**Crystals of space group P6_3mc and their calculated Young's modulus, elastic constant C33 and maximum zone-centre phonon frequency without LO shift**

The table lists the Young's modulus, elastic constant C33 and maximum zone-centre phonon frequency without LO shift of 13 crystals of space group P6_3mc. All values were calculated with PBEsol in the unnamed code.

| crystal | Young's modulus (GPa) | C33 (GPa) | max. phonon at Γ, no LO shift (cm⁻¹) |
|---|---|---|---|
| NaCdP | 43 | 37 | 277.37 |
| LiLaGe | 94 | 81 | 403.29 |
| Zn2HgTe3 | 50 | 92 | 194.61 |
| CaAlAsO | 107 | 108 | 769.46 |
| LiYGe | 134 | 114 | 462.86 |
| LiScGe | 145 | 122 | 505.34 |
| Mg2Pt3O8 | 148 | 134 | 658.62 |
| AlGaInAs3 | 86 | 137 | 361.22 |
| GeSn2C | 83 | 157 | 534.45 |
| YInCO | 181 | 220 | 562.31 |
| ZrSiC2 | 122 | 251 | 821.11 |
| SnC | 218 | 295 | 647.50 |
| MoSiC2 | 265 | 455 | 776.58 |

- In most cases, a higher elastic constant C33 goes with a higher maximum zone-centre phonon frequency without LO shift.
- The trend does not hold for AlGaInAs3 relative to CaAlAsO. The elastic constant C33 is higher for AlGaInAs3 (137 GPa) than for CaAlAsO (108 GPa). The maximum zone-centre phonon frequency without LO shift of AlGaInAs3 (361.22 cm⁻¹) is nonetheless lower than that of CaAlAsO (769.46 cm⁻¹).
- Averaged over the 5 crystals that contain carbon, the maximum zone-centre phonon frequency without LO shift is 668.39 cm⁻¹. For the rest of the table the mean is 454.10 cm⁻¹.
- The maximum zone-centre phonon frequency without LO shift ranges from 194.61 cm⁻¹ for Zn2HgTe3 to 821.11 cm⁻¹ for ZrSiC2.